The data set covers 16 point defects in crystals that contain aluminium. For each of them the maximum atomic spin moment and maximum gap near the Fermi level were calculated in VASP with r2SCAN, and the results are listed in the table. The calculations start from crystal structures that had previously been relaxed with PBEsol.

| crystal | crystal structure | defect | max. spin moment of an atom (μB) | max. gap near the Fermi level (eV) |
|---|---|---|---|---|
| AlN | zinc blende | N vacancy, cell of 53 atoms | 0.026 | 2.9 |
| AlAs | zinc blende | As vacancy, cell of 31 atoms | 0.050 | 1.2 |
| Al4AsP3 | R3m | Al interstitial, cell of 49 atoms | 0.073 | 0.6 |
| AlGa2InO6 | R3 | Cd-doped, cell of 40 atoms | 0.096 | 2.9 |
| ScAlO3 | R32 | 25% Mg | 0.101 | 4.9 |
| AlInCdO4 | R3m | Hg-doped, +1.5% biaxial strain in the (0001) plane, cell of 28 atoms | 0.143 | 1.0 |
| Al3GaB2N6 | Cm | Pb-doped, cell of 36 atoms | 0.222 | 1.9 |
| AlGa3In4N8 | P-4 | Ga vacancy (site 2 of 2), cell of 31 atoms | 0.243 | 0.4 |
| YAlO3 | R32 | H interstitial, cell of 41 atoms | 0.287 | 3.9 |
| Al2CdS4 | I-4 | Au-doped, cell of 35 atoms | 0.292 | 2.4 |
| La3Al3N2O6 | Cm | Al vacancy (3-fold site), cell of 27 atoms | 0.304 | 2.6 |
| Al5GaP6 | P3m1 | Al vacancy (site 3 of 5), cell of 35 atoms | 0.307 | 1.1 |
| Al4Bi2O9 | Pbam | Bi vacancy, cell of 29 atoms | 0.485 | 3.4 |
| SrAl4O7 | C2/c | Al vacancy (site 2 of 2), cell of 23 atoms | 0.699 | 3.4 |
| AlCuO2 | R-3m | Cu-on-Al antisite, +0.8% biaxial strain in the (0001) plane, cell of 28 atoms | 0.818 | 1.9 |
| AlGaIn2Sb4 | P-4m2 | Ti-doped, cell of 32 atoms | 0.880 | 0.4 |

The maximum atomic spin moment is largest for Ti-doped AlGaIn2Sb4, with 0.880 μB, and smallest for the N vacancy in AlN, with 0.026 μB. In this table, the maximum atomic spin moment and the maximum gap near the Fermi level show no clear relation to each other.